### Calculated band gap and mean nearest-neighbour distance of crystals of space group Pmn2_1

Here the band gap and mean nearest-neighbour distance of 7 crystals of space group Pmn2_1 are shown. Each value was calculated in VASP 6.6.1, with rev-vdW-DF2 as the method.

| crystal | band gap (eV) | mean nearest-neighbour distance (Å) |
|---|---|---|
| WSnS4 | 0.00 | 2.4201 |
| Pb2TeSe | 0.47 | 3.0897 |
| Sn2TeSe | 0.29 | 2.8819 |
| Ge2TeSe | 0.24 | 2.6693 |
| ReSnTe2S2 | 0.00 | 2.5354 |
| InNiCuSn | 0.00 | 2.6141 |
| ZrI2 | 0.20 | 2.9332 |

A single element is replaced by the next one down its group in the series Ge2TeSe 0.24 eV, Sn2TeSe 0.29 eV, Pb2TeSe 0.47 eV. At each step, the band gap rises. In general, the mean nearest-neighbour distance tends to be larger where the band gap is larger. This is a tendency, not a strict rule.

Not all crystals follow the trend, as Sn2TeSe and ZrI2 show. The band gap is larger for Sn2TeSe (0.29 eV versus 0.20 eV), but the mean nearest-neighbour distance of Sn2TeSe, 2.8819 Å, is smaller than that of ZrI2, 2.9332 Å. The 3 crystals that contain selenium have a mean band gap of 0.33 eV. For the others, a mean of 0.05 eV is found.